Formation energy and volume per atom of crystals that contain indium

This table holds calculated values of formation energy and volume per atom for 15 crystals that contain indium. The calculations used SevenNet-0+D3(BJ) and were run in SevenNet 0.13.0.

| crystal | structure | formation energy (eV/atom) | volume per atom (Å³) |
|---|---|---|---|
| Ga2In3Sb5 | C2 | -0.0521 | 32.443 |
| In2AsP | R3m | -0.1674 | 26.807 |
| GaIn2As3 | Cc | -0.2099 | 26.485 |
| GaInP2 | Cm | -0.2603 | 22.700 |
| Ga3InAs4 | Cc | -0.2626 | 24.221 |
| InBi2SbTe4S2 | Pm | -0.3363 | 29.386 |
| AlGaInP3 | Cm | -0.3884 | 21.797 |
| AlGaIn2N4 | R3m | -0.4502 | 13.279 |
| AlGaIn2Se6 | P-6m2 | -0.5133 | 24.471 |
| Ga7InSe8 | P3m1 | -0.5607 | 25.395 |
| Y3AlGaIn3N8 | Cm | -0.7952 | 12.481 |
| InCuO2 | P6_3/mmc | -1.1723 | 13.904 |
| ScIn2Cu3O6 | C2/m | -1.5773 | 13.565 |
| YSc4InN6 | Cm | -1.6985 | 11.993 |
| In4SiSnO10 | Amm2 | -1.8006 | 13.489 |

Of all entries, Ga2In3Sb5 has the highest formation energy, -0.0521 eV/atom, and In4SiSnO10 the lowest, -1.8006 eV/atom. In most pairs of crystals, the one with the higher formation energy also has the larger volume per atom.

Compare GaInP2 and Ga7InSe8: the formation energy is -0.2603 eV/atom for GaInP2 and -0.5607 eV/atom for Ga7InSe8, while the volume per atom is 22.700 Å³ and 25.395 Å³. Against the tendency, the volume per atom of GaInP2 is smaller. The mean formation energy is -1.5167 eV/atom for the 3 crystals that contain oxygen and -0.4746 eV/atom for the remaining ones.